Calculations with PET-OMAD-S, performed in UPET 0.3.1, provide the elastic constant C12 and elastic constant C33 of the 15 crystals of space group P4/mmm that contain arsenic gathered in the following table. The column for mean atomic mass is derived from the chemical formula rather than from the calculations.

| crystal | C12 (GPa) | C33 (GPa) | mean atomic mass (u) |
|---|---|---|---|
| Li2InAs | 42 | 44.19 | 50.91 |
| KZn4As3 | 15 | 49.69 | 65.67 |
| Li6AsP | 29 | 50.61 | 18.44 |
| Li2Mg3As2Te | 46 | 64.95 | 45.53 |
| Al5Sb4As | 76 | 78.69 | 69.69 |
| Li2Mg3As2Se | 52 | 84.89 | 39.45 |
| Li2Mg3As2S | 52 | 98.45 | 33.59 |
| Ca2AsH | 32 | 99.61 | 39.02 |
| LiCu4As2P | 34 | 122.00 | 55.24 |
| Mg2AsH | 43 | 146.87 | 31.13 |
| YAl2InAs4 | 69 | 151.82 | 69.67 |
| Zn2AsH | 80 | 179.91 | 51.67 |
| Cu6AsP | 107 | 195.91 | 60.90 |
| GaPt6As | 197 | 276.82 | 164.39 |
| Sr2ScAsO6 | 81 | 288.93 | 39.11 |

A higher elastic constant C33 generally goes along with a higher elastic constant C12 in this set. An example of an exception is provided by Mg2AsH and Al5Sb4As. The elastic constant C33 is higher for Mg2AsH (146.87 GPa) than for Al5Sb4As (78.69 GPa), but the elastic constant C12 is lower for Mg2AsH, at 43 GPa against 76 GPa.

In terms of elastic constant C33, the table spans from Li2InAs, at 44.19 GPa, up to Sr2ScAsO6, at 288.93 GPa. The mean elastic constant C33 is 77.52 GPa among the 6 crystals that contain lithium and 163.14 GPa among the remaining ones. A consistent decline in elastic constant C33 appears down the group in the series Li2Mg3As2S 98.45 GPa, Li2Mg3As2Se 84.89 GPa, Li2Mg3As2Te 64.95 GPa.